## The maximum atomic spin moment and maximum gap near the Fermi level of bismuth-doped crystals

The table collects calculated maximum atomic spin moment and maximum gap near the Fermi level for 9 bismuth-doped crystals. The method was PBEsol, and the program VASP 6.6.1.

| crystal | crystal structure | defect | max. spin moment of an atom (μB) | max. gap near the Fermi level (eV) |
|---|---|---|---|---|
| CdGeP2 | I-42d | Bi-doped, cell of 40 atoms | 0.08 | 0.316 |
| ZrO2 | Ccce | Bi-doped, +2% biaxial strain in the (110) plane, cell of 24 atoms | 0.17 | 2.971 |
| SiGeO4 | C2 | Bi-doped, cell of 36 atoms | 0.18 | 2.841 |
| Sr2TiO4 | I4/mmm | Bi-doped, cell of 35 atoms | 0.21 | 1.539 |
| CaTiGeO5 | C2/c | Bi-doped, cell of 32 atoms | 0.22 | 1.339 |
| SiO2 | P4_12_12 | Bi-doped, cell of 24 atoms | 0.24 | 4.104 |
| Si3GeO8 | Immm | Bi-doped, cell of 48 atoms | 0.24 | 1.867 |
| Al2SeS | – | Bi-doped, sheet, cell of 32 atoms | 0.28 | 1.128 |
| La3FeO6 | R3 | Bi-doped, cell of 40 atoms | 3.96 | 0.508 |

Ordering the crystals by maximum atomic spin moment does not bring any evident order to their maximum gap near the Fermi level. Looking down the column for maximum atomic spin moment, we find the largest value for Bi-doped La3FeO6 (3.96 μB) and the smallest for Bi-doped CdGeP2 (0.08 μB).